The table below lists the defect formation energy, maximum shift of a host atom and outward shift of the neighbours of 8 point defects in crystals that contain mercury, all of which were calculated with LDA in VASP.

```
crystal      crystal structure                                             defect  defect formation energy (eV)  max. shift of a host atom (Å)  mean outward shift of neighbours (Å)
CeHgO3                     R32                       Hg vacancy, cell of 29 atoms                           3.1                            0.3                                   0.2
Cd5HgTe6                  P3m1  Te-on-Cd antisite (site 5 of 5), cell of 36 atoms                           2.2                            0.4                                   0.2
MgHgSe2                   P3m1                Se-on-Hg antisite, cell of 36 atoms                           1.8                            0.1                                   0.1
CdHgTeSe                  P3m1                Hg-on-Cd antisite, cell of 36 atoms                           0.5                            0.0                                   0.0
Zn3CdHg2Te6               P3m1  Cd-on-Hg antisite (site 2 of 2), cell of 36 atoms                          −0.4                            0.0                                   0.0
Hg2SeS                   P-4m2                Hg-on-Se antisite, cell of 32 atoms                           1.6                            0.8                                   0.0
MgZnCdHgTe4                I-4                Zn-on-Mg antisite, cell of 32 atoms                           0.9                            0.1                                  −0.1
CdHgSeS                    R3m                       Se vacancy, cell of 27 atoms                           1.5                            0.7                                  −0.4
```

Crystals with a larger outward shift of the neighbours tend to have a higher defect formation energy as well, although the trend is not strict. One pair that departs from this trend is the Cd-on-Hg antisite in Zn3CdHg2Te6 and the Se vacancy in CdHgSeS. Although the outward shift of the neighbours of the Cd-on-Hg antisite in Zn3CdHg2Te6 is larger (0.0 Å compared with −0.4 Å), its defect formation energy of −0.4 eV is lower than the 1.5 eV found for the Se vacancy in CdHgSeS. Splitting the table into the 5 crystals that contain cadmium and the rest, we obtain mean defect formation energy values of 0.9 eV and 2.2 eV, respectively. Within the table, the Hg vacancy in CeHgO3 has the highest defect formation energy, at 3.1 eV, while the Cd-on-Hg antisite in Zn3CdHg2Te6 has the lowest, at −0.4 eV. The defects are neutral, and their energies refer to atoms exchanged with the pure elements.